Crystals of space group P3m1 that contain selenium: band gap, mean nearest-neighbour distance and density

For 14 crystals of space group P3m1 that contain selenium I computed the band gap, mean nearest-neighbour distance and density using LDA as implemented in GPAW 26.7.0. The values are collected below. The mean atomic mass is not a result of the calculations. It follows directly from the formula.

| crystal | mean atomic mass (u) | band gap (eV) | mean nearest-neighbour distance (Å) | density (g/cm³) |
|---|---|---|---|---|
| Zn3BeSeS3 | 47.5 | 2.435 | 2.227 | 4.38 |
| Zn3SeS2 | 56.5 | 1.570 | 2.304 | 4.84 |
| W3MoSe6S2 | 98.8 | 0.513 | 2.467 | 8.71 |
| Mo2TeSe2S | 84.9 | 0.436 | 2.496 | 7.14 |
| Zn6Te2SeS3 | 68.6 | 0.308 | 2.357 | 5.27 |
| Ge3TeSeS | 76.1 | 0.261 | 2.674 | 5.83 |
| W4Te3Se5 | 126.1 | 0.203 | 2.559 | 9.94 |
| SnPbTeSe | 133.1 | 0.185 | 2.843 | 5.96 |
| Zr2Te2SeS | 91.4 | 0.000 | 2.686 | 6.03 |
| PtSnSe2S2 | 89.3 | 0.000 | 2.522 | 7.25 |
| Re2Te2SeS | 123.1 | 0.000 | 2.513 | 10.17 |
| MoTeSe | 100.8 | 0.000 | 2.577 | 7.78 |
| Cd6Te2SeS3 | 92.1 | 0.000 | 2.552 | 5.65 |
| Hg6Te2SeS3 | 136.2 | 0.000 | 2.582 | 8.08 |

On the whole, the band gap is smaller where the mean nearest-neighbour distance is larger. Ge3TeSeS does not fit this: its mean nearest-neighbour distance is larger than that of Re2Te2SeS (2.674 Å against 2.513 Å), yet its band gap is larger (0.261 eV against 0.000 eV). I see the same kind of exception for SnPbTeSe and PtSnSe2S2. With 2.843 Å, SnPbTeSe has a larger mean nearest-neighbour distance than PtSnSe2S2 with 2.522 Å, but its band gap of 0.185 eV is larger than the 0.000 eV of PtSnSe2S2. The 3 crystals that contain zinc have a mean band gap of 1.438 eV, the others one of 0.145 eV.